Calculated isotopically pure lattice thermal conductivity at 300 K and birefringence of crystals that contain zinc

Using the unnamed code at the PBEsol level, the isotopically pure lattice thermal conductivity at 300 K and birefringence were worked out for 10 crystals that contain zinc, as the table shows.

```
crystal            structure  lattice thermal conductivity at 300 K, single isotopes (W/(m K))  birefringence, extraordinary less ordinary index
RbZnF3      cubic perovskite                                                                 3                                             0.000
Zn2SeS                 I-42d                                                                18                                             0.004
Mg3ZnGe2O8              R-3m                                                                17                                            -0.042
Mg2Zn2CdS5             I-4m2                                                                10                                            -0.034
ZnTlF3      cubic perovskite                                                                 2                                             0.000
MgZn4S5                I-4m2                                                                18                                            -0.027
Mg3ZnSi2O8              R-3m                                                                14                                            -0.032
ZnS              zinc blende                                                                48                                             0.000
ZnCd3S4                P-43m                                                                12                                             0.000
ZnBeS2                 I-42d                                                                22                                            -0.034
```

The birefringences did not follow the isotopically pure lattice thermal conductivities at 300 K in any evident way.